# Densities of states near the Fermi level for crystals that contain oxygen: calculated values

Here we have 20 crystals that contain oxygen. Their densities of states near the Fermi level were computed with r2SCAN, using VASP. The geometries come from an earlier relaxation with PBEsol. The mean atomic mass simply comes from the formula and is not an output of the calculations.

| crystal | structure | mean atomic mass (u) | DOS within 0.2 eV of the Fermi level (states/eV per atom) |
|---|---|---|---|
| BaZrNbPbO6 | F-43m | 62.5 | 0.317 |
| ReMoO6 | P4mm | 47.3 | 0.167 |
| CaRu2GeO6 | Fm-3m | 41.1 | 0.205 |
| BiFeO3 | cubic perovskite | 62.6 | 0.394 |
| LiO | P4_2/mmc | 11.5 | 0.364 |
| Mg2Sn3O5 | R3m | 48.5 | 0.102 |
| ZnCuO2 | R3m | 40.2 | 0.617 |
| TiFeSb2O6 | Pmm2 | 44.3 | 0.121 |
| CsGaRe2O6 | P4/mmm | 67.1 | 0.400 |
| MgFeO2 | R-3m | 28.0 | 0.413 |
| KTiO3 | P4mm | 27.0 | 0.499 |
| MgCoO2 | P4/mmm | 28.8 | 0.368 |
| ZnCoO2 | P-6m2 | 39.1 | 0.391 |
| InHgO2 | R-3m | 86.9 | 0.353 |
| Zr2PbO3 | P-6m2 | 72.9 | 0.540 |
| VO2 | rutile | 27.6 | 0.434 |
| NaTiO2 | R-3m | 25.7 | 0.481 |
| TiNbO4 | R-3m | 34.1 | 0.601 |
| KLaHfNbO6 | F-43m | 54.5 | 0.262 |
| SrInPb2O6 | Fm-3m | 71.3 | 0.952 |

Of all entries, SrInPb2O6 has the highest density of states near the Fermi level, at 0.952 states/eV per atom, and Mg2Sn3O5 the lowest, at 0.102 states/eV per atom. The mean atomic mass and the density of states near the Fermi level appear to vary independently across this table. Taking the 3 crystals that contain lead on their own gives a mean density of states near the Fermi level of 0.603 states/eV per atom, against 0.363 states/eV per atom for the others.